### Crystals of space group C222 compared by density of states near the Fermi level, density and formation energy

For 16 crystals of space group C222, the density of states near the Fermi level, density and formation energy were calculated with r2SCAN in GPAW, and the results are collected below.

| crystal | DOS within 0.2 eV of the Fermi level (states/eV per atom) | density (g/cm³) | formation energy (eV/atom) |
|---|---|---|---|
| Ti2TaAl6 | 1.0 | 4.861 | -0.13 |
| Ti2NbAl6 | 1.0 | 3.873 | -0.15 |
| Ti2Al6Mo | 0.8 | 4.048 | -0.17 |
| V2H | 0.6 | 5.809 | -0.18 |
| Ge5Pb3 | 0.5 | 8.540 | 0.29 |
| InBSb2 | 0.4 | 6.815 | 0.57 |
| AgAuSn8 | 0.4 | 8.152 | 0.09 |
| GaInSb2 | 0.4 | 7.009 | 0.01 |
| AuPdSn8 | 0.4 | 8.417 | -0.06 |
| InAlSb2 | 0.4 | 6.296 | 0.02 |
| PdPtSn8 | 0.3 | 8.648 | -0.17 |
| Ti2WGe6 | 0.3 | 8.560 | -0.24 |
| Ta2MoSi6 | 0.3 | 8.182 | -0.43 |
| Ta2WSi6 | 0.3 | 9.334 | -0.37 |
| HfMo2Si6 | 0.2 | 6.980 | -0.41 |
| HfTa2Si6 | 0.2 | 8.742 | -0.46 |

Of the crystals in the table, Ta2WSi6 has the highest density, at 9.334 g/cm³, while Ti2NbAl6 has the lowest, at 3.873 g/cm³. Crystals with a higher density of states near the Fermi level tend to have a lower density. One exception is Ge5Pb3, which has a higher density of states near the Fermi level than HfMo2Si6 (0.5 states/eV per atom against 0.2 states/eV per atom) but a higher density (8.540 g/cm³ against 6.980 g/cm³). If we separate the 4 crystals that contain aluminium from the rest, their mean density is 4.769 g/cm³, compared with 7.932 g/cm³ for the rest.